For 9 crystals that contain tin, the effective hole mass and formation energy were calculated with r2SCAN+D3(BJ), using VASP 6.6.1, and are listed below. Whether each of these crystals can be made is not settled by such calculations, and some of them exist only on paper.

```
crystal,structure,hole mass (mₑ),formation energy (eV/atom)
MgZnSn2O4,P4mm,0.64,-1.7004
TiSn2SeS5,P3m1,0.56,-0.8506
ZrSn3S8,P-3m1,0.62,-0.8488
PtSn3S8,P-3m1,0.64,-0.5766
PtSn2Se2S4,C2/m,0.49,-0.5430
Pt3SnS8,P-3m1,0.90,-0.5355
Sn3Se4S2,P-3m1,0.53,-0.4753
Sn2Se3S,P-3m1,0.58,-0.4658
Si3SnC4,Pmm2,0.61,-0.0415
```

In the table, the effective hole mass of Pt3SnS8 (0.90 mₑ) is the largest, and that of PtSn2Se2S4 (0.49 mₑ) the smallest. The table shows no clear relation between the effective hole mass and the formation energy.